This table records the calculated mean nearest-neighbour distance and band gap for 16 crystals of space group I4_1/amd. All calculations were done with LDA in SIESTA.

| crystal | mean nearest-neighbour distance (Å) | band gap (eV) |
|---|---|---|
| TaBO4 | 1.554 | 3.5 |
| NbBO4 | 1.555 | 2.7 |
| YAsO4 | 1.801 | 3.6 |
| HfGeO4 | 1.808 | 4.1 |
| GeO2 | 1.875 | 2.2 |
| TiO2 | 1.915 | 2.0 |
| SrCu2O2 | 1.939 | 1.7 |
| BaCu2O2 | 1.967 | 1.4 |
| HfO2 | 2.035 | 4.3 |
| ZrO2 | 2.055 | 3.8 |
| LiInO2 | 2.166 | 2.0 |
| Ge | 2.664 | 0.0 |
| LiAg | 2.692 | 0.0 |
| Al | 2.698 | 0.0 |
| InAgSe2 | 2.767 | 0.0 |
| AlAg | 2.785 | 0.0 |

The mean nearest-neighbour distance and the band gap mostly ran in opposite directions: crystals with a larger mean nearest-neighbour distance generally showed a smaller band gap. Comparing HfO2 with NbBO4 went against the tendency: the mean nearest-neighbour distance of HfO2 was larger (2.035 Å against 1.555 Å), yet its band gap was larger (4.3 eV against 2.7 eV). Another exception was found for ZrO2 and GeO2. Although the mean nearest-neighbour distance of ZrO2 was larger (2.055 Å, compared with 1.875 Å for GeO2), its band gap of 3.8 eV was larger than the 2.2 eV of GeO2. Splitting the table gave a mean band gap of 2.8 eV for the 11 crystals that contain oxygen and of 0.0 eV for the rest. For TiO2 2.0 eV, ZrO2 3.8 eV, HfO2 4.3 eV, which differed only in one element taken from further down the same group, the band gap rose at each step.